### Computed elastic constant C12, elastic constant C11 and elastic constant C33 of crystals that contain copper

This table holds 8 crystals that contain copper. Its columns give the elastic constant C12, elastic constant C11 and elastic constant C33. All values came from PET-OMat-S calculations in UPET 0.3.1.

| crystal | structure | C12 (GPa) | C11 (GPa) | C33 (GPa) |
|---|---|---|---|---|
| AlNiCu2 | R-3m | 100.04 | 204.7 | 256.1 |
| NbCu | R-3m | 186.38 | 156.0 | 240.6 |
| Al3Ni2Cu3 | P4mm | 149.24 | 125.6 | 199.9 |
| Cu3TeSe | P4mm | 47.69 | 113.2 | 101.5 |
| Y2Ga8Cu | P4/mmm | 41.03 | 106.1 | 120.0 |
| Cu2SnBi | P-6m2 | 63.05 | 104.9 | 110.9 |
| ZnCuS2 | P3m1 | 62.12 | 104.8 | 135.7 |
| CoCuSe2 | P3m1 | 56.23 | 72.2 | 90.8 |

We saw a tendency in the table. Where the elastic constant C33 was higher, the elastic constant C11 was mostly higher too. ZnCuS2 went against this. Its elastic constant C33 was higher than that of Cu3TeSe (135.7 GPa against 101.5 GPa). Yet its elastic constant C11 was lower: 104.8 GPa against 113.2 GPa. The elastic constant C11 ranged from 72.2 GPa for CoCuSe2 to 204.7 GPa for AlNiCu2.